Calculated maximum zone-centre phonon frequency without LO shift, formation energy, effective hole mass and density of crystals of four elements

Listed below are 7 crystals of four elements together with their maximum zone-centre phonon frequency without LO shift, formation energy, effective hole mass and density, as calculated with r2SCAN+D3(BJ) in the unnamed plane-wave code.

\begin{tabular}{lrrrr}
\hline
crystal & max. phonon at Γ, no LO shift (cm⁻¹) & formation energy (eV/atom) & hole mass (mₑ) & density (g/cm³) \\
\hline
SrPtTeO6 (P312) & 681.63 & -1.598 & 3.097 & 6.6 \\
ScGaIn2O6 (R3) & 645.24 & -2.405 & 1.988 & 6.3 \\
YSc2InN4 (I-4m2) & 529.44 & -1.587 & 0.426 & 5.8 \\
Zn2SiGeSe6 (R3) & 360.68 & -0.386 & 0.348 & 5.4 \\
Sr2SiGeN4 (I-4) & 869.63 & -1.094 & 1.313 & 5.1 \\
CuAg2PS4 (I-4) & 489.58 & -0.346 & 0.872 & 4.7 \\
H2SeC4N (P2\_1/c) & 3215.41 & 0.108 & 2.796 & 2.4 \\
\hline
\end{tabular}

In this set, no crystal exceeds SrPtTeO6 in density (6.6 g/cm³), and none falls below H2SeC4N (2.4 g/cm³). On the whole, the formation energy is lower in crystals whose density is higher, although not in every case. A counterexample is provided by SrPtTeO6 and ScGaIn2O6. With a density of 6.6 g/cm³, SrPtTeO6 lies above ScGaIn2O6 at 6.3 g/cm³, but its formation energy, at -1.598 eV/atom, is higher than the -2.405 eV/atom found for ScGaIn2O6. Averaged over the 3 crystals that contain nitrogen, the density is 4.4 g/cm³, compared with 5.8 g/cm³ for the remaining ones.